For 10 crystals of four elements, I computed the formation energy and density of states near the Fermi level with VASP at the PBEsol level, and the results are collected in the following table.

\begin{tabular}{lrrr}
\hline
crystal & structure & formation energy (eV/atom) & DOS within 0.2 eV of the Fermi level (states/eV per atom) \\
\hline
Ca3Hf3Cd2C2 & P-4m2 & -0.0773 & 0.864 \\
LaGa2InS6 & P4/mmm & -0.6595 & 0.716 \\
HfTiV2N4 & Pmm2 & -1.5465 & 0.608 \\
LaCrBiO & P4/nmm & -1.4181 & 0.525 \\
TaVBe2C2 & P-6m2 & -0.2424 & 0.459 \\
GaBSbAs & Immm & 0.7321 & 0.413 \\
ZrHf2Ti2N5 & I4/mmm & -1.9276 & 0.393 \\
Ba2MgCrO6 & P4/mmm & -2.3423 & 0.349 \\
SrCaW2O6 & P4/mmm & -2.4350 & 0.307 \\
GePbB2C & Ima2 & 0.6522 & 0.191 \\
\hline
\end{tabular}

No clear trend links the formation energies in the table to the densities of states near the Fermi level.